I ran PBEsol+D3 calculations in SIESTA for 13 films with (100) faces, and the table gives their minimum direct gap and ionisation energy. For the structures, I used the result of a relaxation with PBEsol done before these runs.

```json
[
  {"crystal": "AlGaAg2As2I2(100)", "crystal structure": "C2", "film": "9.2 Å", "minimum direct gap (eV)": 0.9, "ionisation energy (eV)": 4.74},
  {"crystal": "NaLiAl2Se4(100)", "crystal structure": "C222_1", "film": "9.1 Å", "minimum direct gap (eV)": 1.3, "ionisation energy (eV)": 4.69},
  {"crystal": "Cd5Te3Se2(100)", "crystal structure": "I-4m2", "film": "9.0 Å", "minimum direct gap (eV)": 1.4, "ionisation energy (eV)": 5.41},
  {"crystal": "ZnCd2SeS2(100)", "crystal structure": "I-4m2", "film": "8.1 Å", "minimum direct gap (eV)": 1.7, "ionisation energy (eV)": 5.78},
  {"crystal": "GaInO3(100)", "crystal structure": "C2/m", "film": "12.7 Å", "minimum direct gap (eV)": 1.8, "ionisation energy (eV)": 6.69},
  {"crystal": "CaCdF4(100)", "crystal structure": "C2/m", "film": "18.7 Å", "minimum direct gap (eV)": 4.4, "ionisation energy (eV)": 7.86},
  {"crystal": "Si2GeN4(100)", "crystal structure": "P2_1/m", "film": "13.5 Å", "minimum direct gap (eV)": 1.7, "ionisation energy (eV)": 6.88},
  {"crystal": "AlGaInSb3(100)", "crystal structure": "Imm2", "film": "8.9 Å", "minimum direct gap (eV)": 0.7, "ionisation energy (eV)": 4.53},
  {"crystal": "MgSiN2(100)", "crystal structure": "Pna2_1", "film": "5.3 Å", "minimum direct gap (eV)": 2.5, "ionisation energy (eV)": 4.77},
  {"crystal": "AlB2N3(100)", "crystal structure": "I-4m2", "film": "8.1 Å", "minimum direct gap (eV)": 1.5, "ionisation energy (eV)": 5.42},
  {"crystal": "Mg2HgTe2Se(100)", "crystal structure": "Imm2", "film": "4.5 Å", "minimum direct gap (eV)": 2.2, "ionisation energy (eV)": 5.57},
  {"crystal": "Ga2AsP(100)", "crystal structure": "P-4m2", "film": "17.7 Å", "minimum direct gap (eV)": 1.2, "ionisation energy (eV)": 4.93},
  {"crystal": "MgZn4S5(100)", "crystal structure": "I-4", "film": "4.3 Å", "minimum direct gap (eV)": 2.4, "ionisation energy (eV)": 6.36}
]
```

- Of the crystals in the table, CaCdF4(100) has the largest minimum direct gap, at 4.4 eV, and AlGaInSb3(100) has the smallest minimum direct gap, at 0.7 eV.
- Crystals with a higher ionisation energy mostly have a larger minimum direct gap as well.
- The tendency does not hold for ZnCd2SeS2(100) and MgSiN2(100). With 5.78 eV against 4.77 eV, ZnCd2SeS2(100) has the higher ionisation energy, but its minimum direct gap, 1.7 eV, is smaller than that of MgSiN2(100), 2.5 eV.
- Comparing Si2GeN4(100) with Mg2HgTe2Se(100) gives another exception, since for Si2GeN4(100) a higher ionisation energy (6.88 eV against 5.57 eV) comes together with a minimum direct gap that is smaller (1.7 eV against 2.2 eV).
- A pair with almost equal ionisation energy is AlGaAg2As2I2(100) and MgSiN2(100), at 4.74 eV and 4.77 eV. Their minimum direct gap differs clearly, at 0.9 eV and 2.5 eV.
- I split the table into the 4 crystals that contain aluminium and the others. The mean minimum direct gap is 1.1 eV in the first group and 2.1 eV in the second.